The table below lists the effective electron masses of 15 crystals of four elements, calculated with optB88-vdW in SIESTA 5.4.2. All structures were first relaxed with PBEsol and then used as they were. Unlike the other columns, the mean atomic mass is simply worked out from the formula.

| crystal | structure | mean atomic mass (u) | electron mass (mₑ) |
|---|---|---|---|
| LiIn2CuTe4 | I-4 | 101.32 | 0.092 |
| ZrSn2Pb3O9 | P4mm | 72.95 | 0.357 |
| Ba2MgHgO4 | P4/mmm | 70.44 | 0.705 |
| CaSn3Pb2O9 | P4mm | 63.64 | 0.233 |
| Ba2HfTiO6 | Pmm2 | 59.70 | 1.610 |
| KLa2TaO6 | P2_1/c | 59.39 | 1.051 |
| CaZr3Pb2O9 | P4mm | 58.14 | 0.464 |
| Zr2HfSnO8 | I-42m | 50.64 | 0.809 |
| NaLaSn2O6 | P4/mmm | 49.53 | 0.205 |
| CaTi3Pb2O9 | P4mm | 49.47 | 0.742 |
| Sr2ZrSnO6 | I4/m | 48.12 | 0.499 |
| Ca2ZrPbO6 | Fm-3m | 47.46 | 0.382 |
| AlGaIn2O6 | R3 | 42.23 | 0.234 |
| Sc2AlGaO6 | Cm | 28.26 | 0.605 |
| LiInH2F2 | R3m | 26.96 | 0.532 |

In this table, the mean atomic mass and the effective electron mass show no clear relation. The mean effective electron mass is 0.286 mₑ among the 3 crystals that contain indium and 0.638 mₑ among all others. The largest effective electron mass belongs to Ba2HfTiO6, at 1.610 mₑ. The smallest belongs to LiIn2CuTe4, at 0.092 mₑ.